Exercise: density, lattice parameter a and band gap of crystals of space group F-43m that contain oxygen

Below are 11 crystals of space group F-43m that contain oxygen. Their density, lattice parameter a and band gap were computed at the PBE level with CP2K.

```
crystal,density (g/cm³),a (Å),band gap (eV)
LiInIr4O8,9.55,8.9147,0.00
SrMgHfTiO6,5.66,7.9876,1.47
KLaMgMoO6,5.16,7.9764,1.93
TiSiO4,1.85,7.9494,3.91
HfGeO4,3.43,8.4782,4.57
BaSrNiWO6,7.15,8.0605,1.36
ZnWO4,3.28,8.5885,5.10
ZrTiO4,2.01,8.7542,3.88
CaLaTiAlO6,5.11,7.6913,2.75
MgIn4CdO8,6.07,9.2533,1.19
KSrNbWO6,6.41,8.0303,0.00
```

Some crystals here contain strontium, namely 3 of them. Their band gap averages 0.94 eV. The rest average 2.92 eV. The density and the band gap are roughly opposed here. A higher density generally comes with a smaller band gap. An exception to the trend: HfGeO4 has a higher density than ZrTiO4 (3.43 g/cm³ against 2.01 g/cm³), but a larger band gap (4.57 eV against 3.88 eV). Next, compare ZnWO4 with TiSiO4. This comparison also goes against the tendency. The density is 3.28 g/cm³ for ZnWO4 and 1.85 g/cm³ for TiSiO4, so the density of ZnWO4 is higher. The band gap is 5.10 eV for ZnWO4 and 3.91 eV for TiSiO4. Thus the band gap of ZnWO4 is larger than that of TiSiO4. PBE usually gives volumes slightly larger than measured. The densities are therefore slightly too low.